Density, lattice parameter a, effective electron mass and minimum direct gap of crystals of space group Fm-3m that contain oxygen, calculated values

The table lists 11 crystals of space group Fm-3m that contain oxygen. For each, the density, lattice parameter a, effective electron mass and minimum direct gap come from r2SCAN calculations run in VASP 6.6.1.

\begin{tabular}{lrrrr}
\hline
crystal & density (g/cm³) & a (Å) & electron mass (mₑ) & minimum direct gap (eV) \\
\hline
Ca2NbAlO6 & 4.4 & 7.669 & 0.9 & 3.5 \\
SrCaTi2O6 & 4.5 & 7.773 & 0.6 & 2.3 \\
Sr2AlSbO6 & 5.9 & 7.775 & 0.3 & 3.0 \\
Mg2HfTiO6 & 5.1 & 7.847 & 0.3 & 1.9 \\
Sr2ZrGeO6 & 5.8 & 7.935 & 1.0 & 4.8 \\
ZrTiSn2O6 & 6.0 & 8.062 & 0.3 & 2.1 \\
Mg2ZrHfO6 & 5.1 & 8.122 & 0.3 & 1.5 \\
Sr2ZrSnO6 & 5.8 & 8.214 & 0.4 & 5.0 \\
NaLaZr2O6 & 5.2 & 8.240 & 2.6 & 3.2 \\
ZrSn2PbO6 & 7.2 & 8.368 & 0.3 & 2.2 \\
Sr2ZrPbO6 & 6.4 & 8.376 & 0.4 & 3.2 \\
\hline
\end{tabular}

The density is highest for ZrSn2PbO6 (7.2 g/cm³) and lowest for Ca2NbAlO6 (4.4 g/cm³). As a tendency, a higher density goes with a larger lattice parameter a. An exception is Sr2AlSbO6: its density is higher than that of Mg2ZrHfO6 (5.9 g/cm³ against 5.1 g/cm³), yet its lattice parameter a is smaller (7.775 Å against 8.122 Å).